### Effective electron mass, band gap and effective hole mass for a set of crystals of three elements

We start with a table of 9 crystals of three elements. Its columns show the effective electron mass, band gap and effective hole mass, each calculated with PySCF 2.15.1 at the PBE level. A separate method, PBE+D3(BJ), was used to relax the crystal structures before these calculations were run.

```json
[
  {"crystal": "TaSbCl8 (P2)", "electron mass (mₑ)": 2.196, "band gap (eV)": 2.1, "hole mass (mₑ)": 1.83},
  {"crystal": "TaBiCl8 (P2)", "electron mass (mₑ)": 2.290, "band gap (eV)": 2.3, "hole mass (mₑ)": 1.79},
  {"crystal": "PtSnS4 (P2/m)", "electron mass (mₑ)": 0.458, "band gap (eV)": 0.7, "hole mass (mₑ)": 0.46},
  {"crystal": "WSeS (P6_3mc)", "electron mass (mₑ)": 0.474, "band gap (eV)": 0.8, "hole mass (mₑ)": 0.68},
  {"crystal": "WSeS (P-6m2)", "electron mass (mₑ)": 0.568, "band gap (eV)": 0.6, "hole mass (mₑ)": 0.78},
  {"crystal": "TaAsCl8 (P2)", "electron mass (mₑ)": 1.946, "band gap (eV)": 2.3, "hole mass (mₑ)": 2.04},
  {"crystal": "WMoO4 (P-6m2)", "electron mass (mₑ)": 0.628, "band gap (eV)": 0.4, "hole mass (mₑ)": 0.51},
  {"crystal": "Mo2Te3Se (P3m1)", "electron mass (mₑ)": 0.481, "band gap (eV)": 0.5, "hole mass (mₑ)": 1.34},
  {"crystal": "Hf3SeS5 (P31m)", "electron mass (mₑ)": 0.543, "band gap (eV)": 0.9, "hole mass (mₑ)": 0.59}
]
```

There is a tendency here: the larger the effective electron mass, the larger the effective hole mass. It does not hold for every pair. Compare WMoO4 with Mo2Te3Se. Although WMoO4 has the larger effective electron mass of the two (0.628 mₑ and 0.481 mₑ), its effective hole mass of 0.51 mₑ is smaller than the 1.34 mₑ of Mo2Te3Se. Look at TaAsCl8 1.946 mₑ, TaSbCl8 2.196 mₑ, TaBiCl8 2.290 mₑ. Here one element is replaced by the next one down its group each time, and the effective electron mass goes up with every step.